Volume per atom and density of crystals that contain palladium: calculated values

For 9 crystals that contain palladium, the volume per atom and density were calculated with SIESTA at the PBE level. The results are given in the table. The column for the mean atomic mass is given by the formula and does not depend on the calculations.

| crystal | structure | mean atomic mass (u) | volume per atom (Å³) | density (g/cm³) |
|---|---|---|---|---|
| NiPdSiGe | P4mm | 66.5 | 14.001 | 7.9 |
| Pd2Ru2Si3Ge | Pm | 71.5 | 14.700 | 8.1 |
| CoNi2PdGe4 | Pm | 71.7 | 14.460 | 8.2 |
| HfFePdSi2 | I-4m2 | 79.4 | 14.744 | 8.9 |
| MnNi6Pd | P4/mmm | 64.2 | 11.766 | 9.1 |
| InPd | WC type | 110.6 | 19.037 | 9.6 |
| PdPt2Te3 | Cmc2_1 | 146.6 | 22.699 | 10.7 |
| Pd3Mo2 | Cmcm | 102.2 | 15.203 | 11.2 |
| InAuPd3 | Cm | 126.2 | 17.202 | 12.2 |

The extremes of the density are given by InAuPd3 with 12.2 g/cm³ at the upper end and by NiPdSiGe with 7.9 g/cm³ at the lower end. A tendency is observed for the mean atomic mass to be higher where the density is higher. Not every pair fits. For MnNi6Pd the density is 9.1 g/cm³ and the mean atomic mass is 64.2 u. For Pd2Ru2Si3Ge they are 8.1 g/cm³ and 71.5 u. The mean atomic mass of MnNi6Pd is lower, although its density is higher. That Pd2Ru2Si3Ge is less dense than MnNi6Pd while having heavier atoms is accounted for by the volume per atom alone. It is 14.700 Å³ for Pd2Ru2Si3Ge and 11.766 Å³ for MnNi6Pd, and density is the mean atomic mass divided by this volume. When the crystals are divided according to whether they contain germanium, mean densities of 8.1 g/cm³ (for the 3 that do) and 10.3 g/cm³ (for the others) are found.